## Crystals of space group P-3m1: band gaps

The following table gives the band gaps of 6 crystals of space group P-3m1. The values are results of LDA calculations carried out in GPAW with local orbitals. The crystal structures had been relaxed beforehand with PBE+D3(BJ). The column of mean atomic mass derives from the formula alone, not from the calculations.

| crystal | mean atomic mass (u) | band gap (eV) |
|---|---|---|
| HC | 6.51 | 3.639 |
| TiSn3S8 | 55.04 | 0.335 |
| MoTeSe | 100.84 | 0.270 |
| TiSn3Se8 | 86.31 | 0.000 |
| TaSnSe4 | 102.59 | 0.000 |
| TiSn3Te8 | 118.73 | 0.000 |

Sorting the table by band gap shows the mean atomic mass decreasing for the most part. An exception is MoTeSe: its band gap is larger than that of TiSn3Se8 (0.270 eV against 0.000 eV), yet its mean atomic mass is higher (100.84 u against 86.31 u). The 3 crystals that contain selenium have a mean band gap of 0.090 eV, the remainder one of 1.325 eV.

It is common for LDA to give band gaps below the measured values.